Films that contain cobalt: work function and density of states near the Fermi level

I ran 14 films that contain cobalt through VASP 6.6.1 at the PW91 level. The table gives their work function and density of states near the Fermi level. Before these runs, the structures were relaxed with a different method, PBEsol.

```
crystal         crystal structure                     film  work function (eV)  DOS within 0.2 eV of the Fermi level (states/eV per atom)
CaCoAgAs2(100)              I-4m2                    6.2 Å               4.070                                                       0.60
CoNiSiGe(100)                P2_1                    9.0 Å               4.572                                                       0.53
Al2CoCu(100)               Pmn2_1                    8.3 Å               4.601                                                       0.38
V2CoRuGe2(100)             Pmn2_1                    9.4 Å               4.649                                                       1.05
ZrCo2Si2(100)              I4/mmm                    3.7 Å               4.672                                                       0.89
CoPtSi2(010)               Pmc2_1                   17.7 Å               4.757                                                       0.29
CoWSi(100)                   Pnma                   12.0 Å               4.860                                                       0.85
CoSi2(110)               fluorite                    9.4 Å               4.891                                                       0.53
Al2CoIr(110)                    –   8 Å, Al at the surface               4.966                                                       0.61
Co2W2BP(010)               Pmn2_1                    5.8 Å               4.983                                                       1.04
Co2Pd(0001)                     –  12 Å, Pd at the surface               5.054                                                       0.91
CoNi2Pt2(010)                Imm2                    7.2 Å               5.207                                                       1.42
Co2Ru(0001)                     –  12 Å, Ru at the surface               5.265                                                       1.19
Co2Ir(0001)                     –  12 Å, Ir at the surface               5.425                                                       1.10
```

If you sort by work function, the density of states near the Fermi level mostly rises along with it. A larger work function tends to mean a higher density of states near the Fermi level. It doesn't hold for every pair. Al2CoIr(110) has a work function of 4.966 eV and V2CoRuGe2(100) one of 4.649 eV. Still, the density of states near the Fermi level of Al2CoIr(110) (0.61 states/eV per atom) is lower than that of V2CoRuGe2(100) (1.05 states/eV per atom). Another case is CoPtSi2(010) against CaCoAgAs2(100). With 4.757 eV against 4.070 eV, CoPtSi2(010) has the larger work function. Even so, its density of states near the Fermi level is lower: 0.29 states/eV per atom for CoPtSi2(010) and 0.60 states/eV per atom for CaCoAgAs2(100). The mean density of states near the Fermi level is 0.62 states/eV per atom for the 5 crystals that contain silicon. For all others it is 0.92 states/eV per atom.